Maximum atomic spin moment and gap between filled and empty levels for a set of point defects in crystals that contain sulfur

So far, 8 point defects in crystals that contain sulfur have been calculated with PBEsol+D3(BJ) in GPAW, and their maximum atomic spin moment and gap between filled and empty levels are listed in the table. Relaxation of the structures had been done with r2SCAN before this step.

```
crystal,crystal structure,defect,max. spin moment of an atom (μB),gap between filled and empty levels (eV)
CdCu2GeS4,Pmn2_1,"Br-doped, cell of 32 atoms",0.131,0.000
Mg2BeSeS2,P3m1,"Be vacancy, cell of 23 atoms",0.305,0.037
Li2In2SeS3,C2,16.7% P,0.276,0.042
BiAs2S4,P1,"Ge-doped, cell of 28 atoms",0.123,0.094
BPS4,I-4,"Ge-doped, cell of 30 atoms",0.143,0.097
ZnAlGaS4,I-4,"Bi-doped, cell of 35 atoms",0.211,0.198
Ga2TeS2,I4_1md,"As-doped, cell of 30 atoms",0.296,0.474
MgS,wurtzite,"H interstitial, cell of 37 atoms",0.191,1.237
```

As far as this table goes, knowing the gap between filled and empty levels says little about the maximum atomic spin moment. The largest gap between filled and empty levels in the table belongs to the H interstitial in MgS, at 1.237 eV, and the smallest to Br-doped CdCu2GeS4, at 0.000 eV.